**Crystals that contain rhenium and their calculated volumes per atom**

The following table holds calculated values. It gives the volumes per atom for 9 crystals that contain rhenium. The calculations used PET-OMAD-S in UPET 0.3.1. Unlike the other columns, the mean atomic mass does not come from the calculations. It is read off the formula.

| crystal | volume per atom (Å³) | mean atomic mass (u) |
|---|---|---|
| ReB (Cmcm) | 9.966 | 99 |
| Re3N (P-6m2) | 12.089 | 143 |
| Re3MoO12 (P4/mmm) | 13.273 | 53 |
| ReMoO6 (P4/mmm) | 13.392 | 47 |
| RuRe (P-3m1) | 13.934 | 144 |
| Re3W (Pmma) | 14.981 | 186 |
| ReMo (CsCl type) | 14.993 | 141 |
| Pt9Re (P-6m2) | 15.016 | 194 |
| TiTaRe2 (Pmmm) | 15.323 | 150 |

The table shows a tendency. The volume per atom mostly grows with the mean atomic mass. ReB and ReMoO6 go against this tendency. The mean atomic mass of ReB is higher, at 99 u against 47 u. Yet its volume per atom is smaller, at 9.966 Å³ against 13.392 Å³.